Crystals of two elements: minimum direct gap, effective hole mass and effective electron mass

Using GLLB-SC in GPAW, the minimum direct gap, effective hole mass and effective electron mass were calculated for 12 crystals of two elements, and these values make up the table below. The crystal structures used here had already been relaxed with PBEsol before these calculations were carried out. Unlike the other columns, the mean atomic mass was not calculated but taken from the formula of each crystal.

```
crystal  structure  minimum direct gap (eV)  hole mass (mₑ)  mean atomic mass (u)  electron mass (mₑ)
Li3P        P6/mmm                     2.93            0.77                    13               0.433
SiC3          Imm2                     1.63            0.38                    16               0.559
SiO2         I-42d                    10.20            3.35                    20               0.593
CaS      rock salt                     5.35            0.60                    36               0.434
BaH2          Pnma                     6.09            1.12                    46               0.623
CsO           Immm                     4.78            1.66                    74               0.752
BaO      rock salt                     4.43            1.04                    77               0.519
PbF2          Pnma                     7.18            2.23                    82               0.802
TlCl          Cmcm                     4.02            0.53                   120               0.334
InI           Cmcm                     1.68            0.21                   121               0.220
BaTe     rock salt                     3.47            0.44                   132               0.375
Cs3Bi        Fm-3m                     2.41            0.92                   152               0.200
```

The minimum direct gap and the effective hole mass appear to be linked, since a larger minimum direct gap generally comes with a larger effective hole mass in this set. When TlCl and Cs3Bi are compared, the tendency is reversed: TlCl has the larger minimum direct gap, 4.02 eV against 2.41 eV, yet its effective hole mass is smaller, 0.53 mₑ against 0.92 mₑ.